For 9 crystals that contain barium, the table gives the formation energy and mean nearest-neighbour distance. These are calculated values, obtained with SevenNet-l3i5 in SevenNet. The mean atomic mass is not a result of the calculations. It follows directly from the formula.

<table>
<tr><th>crystal</th><th>structure</th><th>formation energy (eV/atom)</th><th>mean nearest-neighbour distance (Å)</th><th>mean atomic mass (u)</th></tr>
<tr><td>BaSrTi2O6</td><td>P4/mmm</td><td>-3.11</td><td>2.1577</td><td>41.7</td></tr>
<tr><td>Ba2SrTi3O9</td><td>Pm</td><td>-3.11</td><td>2.0631</td><td>43.3</td></tr>
<tr><td>BaSrHfNbO6</td><td>F-43m</td><td>-3.03</td><td>2.2373</td><td>59.2</td></tr>
<tr><td>BaTaO3</td><td>P6_3/mmc</td><td>-2.78</td><td>2.2533</td><td>73.3</td></tr>
<tr><td>Ba3HfSn2O9</td><td>P-3m1</td><td>-2.60</td><td>2.2649</td><td>64.8</td></tr>
<tr><td>Ba2Sr2P2O</td><td>I4/mmm</td><td>-1.57</td><td>2.8232</td><td>75.4</td></tr>
<tr><td>Ba2NCl</td><td>R-3m</td><td>-1.37</td><td>2.9570</td><td>81.0</td></tr>
<tr><td>BaNi2As2</td><td>I4/mmm</td><td>-0.68</td><td>2.5833</td><td>80.9</td></tr>
<tr><td>BaSc4Si3</td><td>P4/mmm</td><td>-0.49</td><td>2.8726</td><td>50.2</td></tr>
</table>

The formation energy and the mean nearest-neighbour distance tend to move in the same direction here, so crystals with a higher formation energy generally have a larger mean nearest-neighbour distance. The trend does not hold for BaNi2As2 and Ba2Sr2P2O. With -0.68 eV/atom against -1.57 eV/atom, BaNi2As2 has the higher formation energy, and still its mean nearest-neighbour distance, at 2.5833 Å, is smaller than that of Ba2Sr2P2O, at 2.8232 Å. In this table, Ba2NCl has the largest mean nearest-neighbour distance, at 2.9570 Å, and Ba2SrTi3O9 the smallest, at 2.0631 Å. These calculations do not settle whether each crystal can be made. A few of them have so far been described only on paper.